### Table of outward shift of the neighbours and maximum shift of a host atom for point defects in crystals that contain aluminium

The following table gives outward shift of the neighbours and maximum shift of a host atom for 13 point defects in crystals that contain aluminium. The values were obtained with PBE, as implemented in VASP.

```
crystal     crystal structure                                                defect  mean outward shift of neighbours (Å)  max. shift of a host atom (Å)
Al2GaBN4                 Fmm2                    B-on-Ga antisite, cell of 32 atoms                                -0.278                           0.45
Al4BAs5                   R3m            Al vacancy (site 3 of 4), cell of 39 atoms                                -0.115                           0.32
Al2InAs2P                Imm2   Al vacancy (next to 2 As and 2 P), cell of 29 atoms                                -0.078                           0.12
MgAl2                    Cmcm                          Mg vacancy, cell of 35 atoms                                -0.064                           0.20
AlGa3In2P6                 Cm            In vacancy (site 1 of 2), cell of 23 atoms                                -0.091                           0.17
AlGa2In3P6               P3m1            Ga vacancy (site 1 of 2), cell of 35 atoms                                -0.001                           0.17
AlGaCu2O4               P-3m1                          Cu vacancy, cell of 31 atoms                                 0.053                           0.06
AlGaInN3                   Cm     In-on-Ga antisite (site 1 of 2), cell of 36 atoms                                 0.150                           0.16
YScAlN3                  C2/m            Sc vacancy (site 1 of 2), cell of 35 atoms                                 0.161                           0.19
AlGaIn2As4               Pmm2                          Al vacancy, cell of 31 atoms                                -0.204                           0.23
Li2LaAl               Heusler                          Li vacancy, cell of 31 atoms                                -0.056                           0.22
Al2SbAs                 P-4m2  Al vacancy (next to 2 As and 2 Sb), cell of 31 atoms                                -0.224                           0.32
Al3In2N5                 R-3m             N vacancy (site 1 of 3), cell of 39 atoms                                 0.025                           0.12
```

Crystals with a larger maximum shift of a host atom mostly have a smaller outward shift of the neighbours. The Sc vacancy in YScAlN3 and the Al vacancy in Al2InAs2P run against this tendency. The maximum shift of a host atom is 0.19 Å for the Sc vacancy in YScAlN3 and 0.12 Å for the Al vacancy in Al2InAs2P, but the outward shift of the neighbours of the Sc vacancy in YScAlN3, 0.161 Å, is larger than that of the Al vacancy in Al2InAs2P, -0.078 Å. The comparison of the Li vacancy in Li2LaAl with the In vacancy in AlGa3In2P6 likewise departs from the trend: with a larger maximum shift of a host atom of 0.22 Å against 0.17 Å, the Li vacancy in Li2LaAl still has a larger outward shift of the neighbours, -0.056 Å compared with -0.091 Å. Averaged over the 6 crystals that contain indium, the maximum shift of a host atom is 0.16 Å, compared with 0.25 Å for the rest. The B-on-Ga antisite in Al2GaBN4 shows the largest maximum shift of a host atom in the table, 0.45 Å, while the Cu vacancy in AlGaCu2O4 shows the smallest, 0.06 Å.